I ran PBE calculations in VASP for 11 crystals of space group P4/mmm that contain carbon and collected their elastic constant C12, lattice parameter a, Fermi velocity and density of states near the Fermi level in the table below.

| crystal | C12 (GPa) | a (Å) | mean Fermi velocity (×10⁵ m/s) | DOS within 0.2 eV of the Fermi level (states/eV per atom) |
|---|---|---|---|---|
| Zr2CN | 142.11 | 3.2915 | 7.9 | 0.255 |
| HfNbC2 | 169.94 | 3.2271 | 7.0 | 0.303 |
| HfWC2 | 241.26 | 3.1854 | 7.6 | 0.360 |
| TaMoC2 | 259.76 | 3.1298 | 6.7 | 0.472 |
| TiTaCN | 244.50 | 3.0918 | 7.7 | 0.355 |
| TaCrC2 | 178.30 | 3.0892 | 3.4 | 0.501 |
| TiWC2 | 230.37 | 3.0807 | 6.9 | 0.381 |
| NbVC2 | 208.18 | 3.0783 | 5.0 | 0.529 |
| Ti2CN | 148.83 | 3.0320 | 5.9 | 0.322 |
| TiCrCN | 143.22 | 3.0132 | 3.0 | 0.571 |
| Ni2CN | 225.71 | 2.8613 | 3.4 | 0.787 |

I see no clear relation between elastic constant C12 and density of states near the Fermi level in this table. Of all entries, TaMoC2 comes out with the highest elastic constant C12 (259.76 GPa). The lowest elastic constant C12 is that of Zr2CN, at 142.11 GPa. Among the entries, 3 crystals contain tantalum. Their mean elastic constant C12 is 227.52 GPa, while the others average 188.70 GPa. Similar elastic constant C12 does not mean similar density of states near the Fermi level here: Zr2CN (142.11 GPa, 0.255 states/eV per atom) and TiCrCN (143.22 GPa, 0.571 states/eV per atom).